Listed below are 6 crystals that contain aluminium together with their bulk modulus, volume per atom, elastic constant C44 and Debye temperature, as calculated in GPAW at the r2SCAN level.

| crystal | structure | bulk modulus (GPa) | volume per atom (Å³) | C44 (GPa) | elastic Debye temperature (K) |
|---|---|---|---|---|---|
| YAl3 | Cu3Au type | 81.5 | 19.1 | 69.79 | 528.85 |
| AlIn2Sb3 | P3m1 | 47.8 | 33.0 | 22.81 | 229.73 |
| NaAlGe | half-Heusler | 50.8 | 21.1 | 31.00 | 402.78 |
| ZrAlCu2 | Heusler | 140.7 | 15.0 | 69.49 | 380.50 |
| AlAs | wurtzite | 76.3 | 23.0 | 35.69 | 400.35 |
| Mg2AlAgSe4 | I-42m | 53.7 | 25.5 | 24.73 | 237.37 |

The volume per atom and the elastic constant C44 tend to move in opposite directions: a larger volume per atom mostly goes with a lower elastic constant C44. One case running against this is YAl3, whose volume per atom (19.1 Å³) exceeds that of ZrAlCu2 (15.0 Å³) while its elastic constant C44 (69.79 GPa) is higher than that of ZrAlCu2 (69.49 GPa). For the volume per atom, the extremes are AlIn2Sb3 (33.0 Å³) and ZrAlCu2 (15.0 Å³), the former being the largest and the latter the smallest.